Elastic constant C33, Young's modulus and mean nearest-neighbour distance of crystals of space group P3m1

We run PET-MAD-S 1.6 calculations in UPET on 10 crystals of space group P3m1 and collect their elastic constant C33, Young's modulus and mean nearest-neighbour distance in the table below.

```
crystal	C33 (GPa)	Young's modulus (GPa)	mean nearest-neighbour distance (Å)
Si5Sn	160	111.4	2.3896
Zr2TaSi3C6	410	190.9	1.9775
HfMoCN	540	379.7	2.1890
GaBSbN	231	146.1	1.8506
AlGa4InN6	373	248.4	1.9459
Ge3C	237	146.5	2.1244
Al2InP3	148	100.8	2.3944
Zn2Hg4Te3S3	94	41.2	2.5835
Al6AsP5	159	115.9	2.3765
SiGe4Sn	124	85.6	2.4673
```

HfMoCN has the highest Young's modulus in the table, 379.7 GPa, and Zn2Hg4Te3S3 has the lowest, 41.2 GPa. The table shows a clear tendency. Crystals whose elastic constant C33 is higher mostly have a Young's modulus that is higher too. One exception shows up with Si5Sn and Al6AsP5: Si5Sn has the higher elastic constant C33 (160 GPa against 159 GPa), and still its Young's modulus is lower, 111.4 GPa against 115.9 GPa. If we split the table, the 3 crystals that contain nitrogen average 258.1 GPa in Young's modulus, while the rest average 113.2 GPa.